## Results for point defects in crystals that contain antimony: maximum shift of a host atom and outward shift of the neighbours

Values of maximum shift of a host atom and outward shift of the neighbours were calculated for 10 point defects in crystals that contain antimony using PET-MAD-S 1.6 in UPET and are tabulated here.

\begin{tabular}{lrrrr}
\hline
crystal & crystal structure & defect & max. shift of a host atom (Å) & mean outward shift of neighbours (Å) \\
\hline
LiMgSb & half-Heusler & Mg-on-Li antisite, cell of 48 atoms & 0.2 & 0.146 \\
Cs2AgSbCl6 & Fm-3m & Cs vacancy, cell of 29 atoms & 0.1 & 0.062 \\
Al2GaInSb4 & I-42m & Ga-on-Al antisite, cell of 32 atoms & 0.0 & -0.002 \\
In2SbAs & P-4m2 & As-on-In antisite (next to 4 As), cell of 32 atoms & 0.0 & -0.049 \\
IrSb3 & Im-3 & Ir vacancy, cell of 31 atoms & 0.1 & -0.062 \\
Ga5Sb3As2 & R3m & Ga vacancy (site 2 of 5), cell of 29 atoms & 0.3 & -0.116 \\
Ga4SbAsP2 & I-4 & As vacancy, cell of 39 atoms & 0.6 & -0.160 \\
AlGaIn2Sb4 & R3m & Al vacancy, cell of 31 atoms & 0.5 & -0.237 \\
GaIn3SbP3 & R3m & Ga vacancy, cell of 31 atoms & 2.2 & -0.497 \\
Ga2SbAs & R3m & As vacancy, cell of 27 atoms & 2.6 & -0.668 \\
\hline
\end{tabular}

There is an inverse tendency: where the outward shift of the neighbours is larger, the maximum shift of a host atom is usually smaller. Compare the Mg-on-Li antisite in LiMgSb and the As-on-In antisite in In2SbAs: the outward shift of the neighbours is 0.146 Å for the Mg-on-Li antisite in LiMgSb and -0.049 Å for the As-on-In antisite in In2SbAs, so the Mg-on-Li antisite in LiMgSb has the larger outward shift of the neighbours. Its maximum shift of a host atom is nevertheless larger, at 0.2 Å against 0.0 Å.

The largest and smallest values of outward shift of the neighbours are found for the Mg-on-Li antisite in LiMgSb (0.146 Å) and the As vacancy in Ga2SbAs (-0.668 Å) respectively. The 6 crystals that contain gallium have a mean outward shift of the neighbours of -0.280 Å, against 0.024 Å for the others.